## Crystals with the half-Heusler structure: formation energy, maximum zone-centre phonon frequency without LO shift and lattice parameter a

Calculations with LAK in VASP 6.6.1 provide the formation energy, maximum zone-centre phonon frequency without LO shift and lattice parameter a of the 6 crystals with the half-Heusler structure gathered in the table below.

| crystal | formation energy (eV/atom) | max. phonon at Γ, no LO shift (cm⁻¹) | a (Å) |
|---|---|---|---|
| BaHF | −2.4276 | 758.5 | 6.3025 |
| HfPtSi | −1.0801 | 256.1 | 6.0985 |
| TiPtGe | −0.9615 | 253.5 | 6.0004 |
| HfNiGe | −0.6919 | 249.4 | 5.8805 |
| HfNiSi | −0.7262 | 304.0 | 5.8020 |
| TaNiSi | −0.2499 | 294.6 | 5.6850 |

Of the crystals listed, TaNiSi has the highest formation energy, −0.2499 eV/atom, and BaHF the lowest, at −2.4276 eV/atom. The formation energy broadly moves against the lattice parameter a, so that crystals whose lattice parameter a is larger tend to have a formation energy that is lower.

Compare HfNiGe and HfNiSi. Although the lattice parameter a of HfNiGe is larger (5.8805 Å against 5.8020 Å), its formation energy (−0.6919 eV/atom) is higher than the −0.7262 eV/atom of HfNiSi. The 3 crystals that contain nickel have a mean formation energy of −0.5560 eV/atom, whereas the others average −1.4897 eV/atom.